Below are formation energy and density of states near the Fermi level for 10 crystals of space group P-6m2 that contain carbon. All values come from PBEsol calculations run in VASP. Some of these crystals exist only on paper. Calculations like these cannot tell whether each of them can be made.

| crystal | formation energy (eV/atom) | DOS within 0.2 eV of the Fermi level (states/eV per atom) |
|---|---|---|
| Zr2Hf2CN3 | −1.33 | 0.258 |
| Hf2W2CN3 | −0.86 | 0.447 |
| Ca3TaAs2C | −0.34 | 0.566 |
| Li6SeC | −0.24 | 0.105 |
| Ta2Nb3C5 | −0.23 | 0.791 |
| TaNb4C5 | −0.22 | 0.795 |
| HfW4C5 | −0.20 | 0.359 |
| BaNa4CS | 0.15 | 0.327 |
| Cd3Ge3B2C2 | 0.89 | 0.326 |
| AlAu2BC2 | 0.92 | 0.268 |

No crystal in the table exceeds the density of states near the Fermi level of TaNb4C5, 0.795 states/eV per atom, and none falls below that of Li6SeC, 0.105 states/eV per atom. Across these crystals, the density of states near the Fermi level varies without a clear dependence on the formation energy. The mean density of states near the Fermi level is 0.717 states/eV per atom among the 3 crystals that contain tantalum and 0.299 states/eV per atom among the others.